Crystals of space group Cmmm that contain oxygen: formation energy, band gap and volume per atom

Here are 9 crystals of space group Cmmm that contain oxygen with their formation energy, band gap and volume per atom, all calculated with PBE in VASP.

```
crystal	formation energy (eV/atom)	band gap (eV)	volume per atom (Å³)
NbSeO	-1.4967	0.000	16.83
TiSnS2O2	-1.3280	0.379	16.16
BaMn2O3	-1.7791	0.000	15.96
La2YTaO7	-3.3336	3.295	14.97
La2TaAlO7	-2.7808	0.664	14.66
TaBiO4	-2.0958	1.842	14.54
Lu3NbO7	-3.2359	2.555	13.26
MoGeO4	-1.6922	0.000	10.60
Cr3MoO8	-1.9606	0.000	10.25
```

Of the crystals in the table, 3 contain tantalum. Their mean band gap is 1.934 eV, against 0.489 eV for the others. As a rule, though not a strict one, a crystal with a larger band gap has a lower formation energy. TiSnS2O2 and BaMn2O3 go against this: TiSnS2O2 has the larger band gap (0.379 eV against 0.000 eV), yet its formation energy is higher, -1.3280 eV/atom against -1.7791 eV/atom. PBE usually gives band gaps smaller than the measured values.